Using PBE as implemented in GPAW, the band gaps were calculated for 19 crystals of three elements. The results are shown below. A relaxation with rev-vdW-DF2 preceded these calculations and provided the crystal structures. No calculation is needed for the mean atomic mass, which is determined by the formula alone.

```
crystal            band gap (eV)  mean atomic mass (u)
Pb3SeC (P3m1)               0.00                142.52
WMoTe4 (Cc)                 0.82                131.70
Au2Ge2Te5 (P-3m1)           0.00                130.80
WMo3Te8 (P-6m2)             0.72                124.37
WPI (P-6m2)                 0.00                113.90
CdGe2I6 (P-3m1)             1.88                113.23
ReSnSe4 (P-3m1)             0.00                103.47
SnPb2O3 (P2_1/m)            0.48                 96.85
TiTeSe (P-6m2)              0.00                 84.81
MgPbS2 (P3m1)               1.17                 73.91
GeSn8C7 (P3m1)              0.00                 69.15
GeSnS2 (Pma2)               0.62                 63.86
Mo2SeS3 (Cm)                0.83                 61.18
SrSnS3 (R3m)                0.33                 60.50
CuSn3O4 (P4mm)              0.00                 60.46
SiPBr (Ima2)                0.95                 46.32
TaSi2C3 (P3m1)              0.00                 45.53
InAlN2 (Pmma)               0.64                 42.45
TiNiCl6 (R3)                1.28                 39.91
```

If we sort the crystals by band gap, the mean atomic mass goes up and down without a clear pattern. Compare WMoTe4 with Mo2SeS3. Their band gaps are almost equal, 0.82 eV and 0.83 eV, while their mean atomic masses differ clearly: 131.70 u against 61.18 u. Averaged over the 3 crystals that contain carbon, the band gap is 0.00 eV, against 0.61 eV for the remaining crystals.